Results for crystals that contain lead: effective electron masses

The table lists the effective electron masses of 13 crystals that contain lead, as calculated with PBE in PySCF 2.15.1. Before these calculations, the structures were relaxed with PBEsol. The mean atomic mass is given by the formula of each crystal and does not come from the calculations.

```
crystal     structure  electron mass (mₑ)  mean atomic mass (u)
SrHf2PbS6        Amm2                0.42                    84
SrHf2PbO6        Amm2                0.74                    75
RbPbI2Br       P4/mmm                0.13                   125
PbTe        rock salt                0.11                   167
Si3Ge2PbC6       P31m                0.40                    42
Sr2HfPbO6      P4/mmm                0.21                    66
Pb3TeSeS         I4mm                0.40                   143
Cs2SnPbCl6     P4/mmm                0.20                    80
Ba3PbTe4        Pm-3m                0.14                   141
BaPb3Se4        Pm-3m                0.12                   134
BaPb3Te4        Pm-3m                0.12                   159
HfTiPb2O6        P4mm                0.80                    74
Si3GePb2C6       P31m                0.42                    54
```

As a general tendency, the effective electron mass is smaller where the mean atomic mass is higher. An exception is found in SrHf2PbS6 and Sr2HfPbO6: although the mean atomic mass of SrHf2PbS6 is higher (84 u against 66 u), its effective electron mass is larger than that of Sr2HfPbO6 (0.42 mₑ against 0.21 mₑ). The tendency is also not followed by SrHf2PbO6 relative to Si3Ge2PbC6. At 75 u, the mean atomic mass of SrHf2PbO6 is higher than that of Si3Ge2PbC6 (42 u), whereas the effective electron mass of SrHf2PbO6, at 0.74 mₑ, is larger than that of Si3Ge2PbC6, at 0.40 mₑ. The mean effective electron mass is 0.58 mₑ for the 3 crystals that contain oxygen and 0.25 mₑ for the others.